### Crystals of space group Pmm2: Young's modulus, mean nearest-neighbour distance and longitudinal speed of sound

We start from a table of 11 crystals of space group Pmm2. For each one it gives the Young's modulus, mean nearest-neighbour distance and longitudinal speed of sound, as calculated with PET-OMat-S in UPET 0.3.1.

```
crystal      Young's modulus (GPa)  mean nearest-neighbour distance (Å)  longitudinal speed of sound (km/s)
Cu3SbTe4                     25.79                                 2.61                                 3.2
Rb2Li2SeS                    35.89                                 2.84                                 3.6
CoCu4Ag3                     84.32                                 2.63                                 4.1
AlIn5P6                      85.09                                 2.51                                 5.0
MnFeNiPd                    161.76                                 2.57                                 5.1
TiTaPb2O6                   188.52                                 2.14                                 5.2
Co2Ni3PdRu2                 226.37                                 2.55                                 5.5
Co4Ni5Cu3                   201.37                                 2.48                                 5.6
Al3Ga3As2N4                 150.48                                 2.05                                 6.4
MnFe3                       343.11                                 2.41                                 6.7
HfTaNb2N4                   413.52                                 2.22                                 6.8
```

In this set, no crystal has a mean nearest-neighbour distance above that of Rb2Li2SeS (2.84 Å), and none has one below that of Al3Ga3As2N4 (2.05 Å). On the whole, the longitudinal speed of sound decreases as the mean nearest-neighbour distance increases. Check Co4Ni5Cu3 and TiTaPb2O6 for yourself. Co4Ni5Cu3 has the larger mean nearest-neighbour distance (2.48 Å, against 2.14 Å for TiTaPb2O6), yet its longitudinal speed of sound (5.6 km/s) is higher than that of TiTaPb2O6 (5.2 km/s).